Calculations with PET-OMAD-S in UPET yield the density and mean nearest-neighbour distance of 6 crystals of space group Imma that contain oxygen, which the table collects. Only the mean atomic mass comes from the formula. It is not an outcome of the calculations.

| crystal | mean atomic mass (u) | density (g/cm³) | mean nearest-neighbour distance (Å) |
|---|---|---|---|
| MgZnSnO4 | 38.91 | 5.509 | 2.025 |
| Zn2SnO4 | 44.78 | 6.407 | 2.015 |
| YAlO3 | 32.78 | 5.393 | 1.956 |
| MgAlGaO4 | 26.43 | 4.393 | 1.942 |
| ZnAlGaO4 | 32.30 | 5.403 | 1.937 |
| Mg2SiO4 | 20.10 | 3.445 | 1.788 |

With 2.025 Å, MgZnSnO4 has the largest mean nearest-neighbour distance of all, while the mean nearest-neighbour distance of Mg2SiO4, 1.788 Å, is the smallest in the table. A larger mean nearest-neighbour distance is, for the most part, accompanied by a higher mean atomic mass. MgZnSnO4 and Zn2SnO4 depart from this pattern. The mean nearest-neighbour distance is larger for MgZnSnO4 (2.025 Å) than for Zn2SnO4 (2.015 Å), yet the mean atomic mass of MgZnSnO4, at 38.91 u, is lower than the 44.78 u found for Zn2SnO4.